**Tabulated density and volume per atom of crystals of space group Amm2**

For 11 crystals of space group Amm2, the density and volume per atom were calculated with r2SCAN in VASP. The values are collected in the following table. The column with the mean atomic mass is derived from the formula and not from any calculation.

| crystal | density (g/cm³) | volume per atom (Å³) | mean atomic mass (u) |
|---|---|---|---|
| Al3B3AsN5 | 3.114 | 11.48 | 22 |
| Mg2ScCuS4 | 2.708 | 21.87 | 36 |
| HfPN3 | 5.905 | 14.14 | 50 |
| AlGa2SbP4 | 4.001 | 21.38 | 52 |
| Ba2NbSbO6 | 6.435 | 15.10 | 59 |
| HfGeO3 | 7.244 | 13.71 | 60 |
| Nb2Mo2Si5Ge3 | 6.973 | 14.61 | 61 |
| Ga3AlAs4 | 4.883 | 22.78 | 67 |
| Nb3Ag2TeS6 | 5.716 | 19.72 | 68 |
| SnPbBi2Cl2O4 | 7.568 | 19.28 | 88 |
| PtWGe | 15.941 | 15.68 | 151 |

The highest density in the table belongs to PtWGe (15.941 g/cm³), the lowest to Mg2ScCuS4 (2.708 g/cm³). A crystal with a higher mean atomic mass usually also has a higher density, with some exceptions.

One counterexample is Ga3AlAs4, whose mean atomic mass of 67 u is higher than that of Ba2NbSbO6 (59 u). Its density of 4.883 g/cm³ is nevertheless lower than the 6.435 g/cm³ found for Ba2NbSbO6. The lower density of Ga3AlAs4 despite its heavier atoms follows from its volume per atom, 22.78 Å³ compared with 15.10 Å³ for Ba2NbSbO6. Another counterexample is given by Nb3Ag2TeS6 and HfGeO3. With 68 u, the mean atomic mass of Nb3Ag2TeS6 is higher than the 60 u of HfGeO3, whereas the density of Nb3Ag2TeS6, 5.716 g/cm³, is lower than that of HfGeO3, 7.244 g/cm³. The smaller density of Nb3Ag2TeS6 relative to HfGeO3 comes from the volume per atom alone: 19.72 Å³ for Nb3Ag2TeS6 and 13.71 Å³ for HfGeO3. This outweighs the heavier atoms of Nb3Ag2TeS6.